Table of net spin moment per atom and work function for films with (001) faces

Listed below are the calculated net spin moment per atom and work function of 14 films with (001) faces. All values come from PBEsol calculations carried out in VASP 6.6.1.

| crystal | crystal structure | film | net moment per atom (μB) | work function (eV) |
|---|---|---|---|---|
| CoPt(001) | – | 9 Å, Pt at the surface | 1.2 | 5.4 |
| Na2CdFeAs2(001) | P-4m2 | 14.4 Å | 0.6 | 2.4 |
| NiCu(001) | P4/nmm | 7.0 Å | 0.2 | 4.7 |
| MnFe2Se3(001) | – | 8 Å, Fe at the surface | 1.8 | 4.5 |
| Co(001) | fcc | 13.9 Å | 1.6 | 4.8 |
| Ba2EuS3(001) | – | 9 Å, Ba at the surface | 1.1 | 1.9 |
| MoO2(001) | P4_2/mnm | 6.3 Å | 0.0 | 4.6 |
| Fe2Ag3(001) | – | 10 Å, Fe at the surface | 1.2 | 4.2 |
| MgMnGe(001) | – | 13 Å, Mg at the surface | 0.6 | 3.6 |
| CoRh(001) | P2/m | 18.9 Å | 1.0 | 5.1 |
| VF2(001) | rutile | 6.5 Å | 1.0 | 2.4 |
| Sr2CrO4(001) | I4/mmm | 6.3 Å | 0.3 | 2.6 |
| MnGaFeAs(001) | P2_1 | 14.1 Å | 0.9 | 4.5 |
| MnO(001) | rock salt | 10.8 Å | 2.3 | 3.1 |

Among these crystals, the work function of CoPt(001) is the largest, at 5.4 eV. That of Ba2EuS3(001) is the smallest, at 1.9 eV. The net spin moment per atom and the work function show no clear relation in this table. Separating the 3 crystals that contain cobalt from the rest gives a mean work function of 5.1 eV for the former and 3.5 eV for the latter.